### Point defects in crystals that contain manganese and their calculated maximum atomic spin moment and distance to the site's neighbours

The table below lists the maximum atomic spin moment and distance to the site's neighbours of 9 point defects in crystals that contain manganese, calculated with PBE in the unnamed plane-wave code.

```
crystal,crystal structure,defect,max. spin moment of an atom (μB),mean distance to neighbours (Å)
Na4Li2MnCl8,I4/mmm,"Br-doped, cell of 30 atoms",4.4,2.849
MnBr2,–,"14.3% Li, sheet",4.3,2.744
MnSe,rock salt,"Ga-doped, cell of 28 atoms",4.2,2.757
Mn3PdTe4,C2/m,"Ni-doped, cell of 32 atoms",3.9,2.806
V2Mn2O7,C2/m,"Cu-doped, cell of 33 atoms",3.7,2.313
MnAlO3,P-1,"Zn-doped, cell of 30 atoms",3.1,2.084
Mn2P,P-62m,"B-doped, cell of 27 atoms",2.5,2.285
MnFe2Co,P2/m,6.25% Ni,2.4,2.473
Ti2MnOs,Heusler,"Co-doped, cell of 32 atoms",0.7,2.651
```

The distance to the site's neighbours ranges from 2.084 Å for Zn-doped MnAlO3 to 2.849 Å for Br-doped Na4Li2MnCl8. On the whole, the distance to the site's neighbours is larger where the maximum atomic spin moment is larger. Compared with Co-doped Ti2MnOs, Zn-doped MnAlO3 has the larger maximum atomic spin moment (3.1 μB against 0.7 μB) and nevertheless the smaller distance to the site's neighbours (2.084 Å against 2.651 Å), contrary to the tendency. A further exception is found for MnBr2 with 14.3% Li and Ni-doped Mn3PdTe4. Although MnBr2 with 14.3% Li has the larger maximum atomic spin moment (4.3 μB against 3.9 μB), its distance to the site's neighbours of 2.744 Å is smaller than that of Ni-doped Mn3PdTe4, which is 2.806 Å.